## Computed defect formation energy and maximum gap near the Fermi level of point defects in crystals that contain magnesium

All values in the table come from r2SCAN calculations in GPAW, and they cover the defect formation energy and maximum gap near the Fermi level of 6 point defects in crystals that contain magnesium.

```
crystal	crystal structure	defect	defect formation energy (eV)	max. gap near the Fermi level (eV)
MgPb2Se2S	P-3m1	Pb-on-Mg antisite, cell of 24 atoms	1.737	0.453
MgCd3Se2S2	Cmm2	Cd interstitial, cell of 33 atoms	2.764	1.156
MgCd4Te2Se3	Cm	Se vacancy (next to 4 Cd), cell of 29 atoms	3.104	1.693
Mg4CdSe5	R3m	Cd-on-Mg antisite (site 3 of 4), cell of 30 atoms	1.433	2.214
Mg5ZnO6	C2/m	O vacancy (next to 4 Mg and 2 Zn), cell of 23 atoms	6.084	2.732
MgCN2	R-3m	Mg vacancy, cell of 31 atoms	7.317	4.155
```

Crystals with a larger maximum gap near the Fermi level mostly have a higher defect formation energy as well, though not in every case. The Cd-on-Mg antisite in Mg4CdSe5 and the Cd interstitial in MgCd3Se2S2 go the other way. The maximum gap near the Fermi level is 2.214 eV for the Cd-on-Mg antisite in Mg4CdSe5 and 1.156 eV for the Cd interstitial in MgCd3Se2S2, so larger for the Cd-on-Mg antisite in Mg4CdSe5, but the defect formation energy of the Cd-on-Mg antisite in Mg4CdSe5 is lower, 1.433 eV against 2.764 eV. Of all the crystals here, the Mg vacancy in MgCN2 has the highest defect formation energy (7.317 eV) and the Cd-on-Mg antisite in Mg4CdSe5 the lowest (1.433 eV).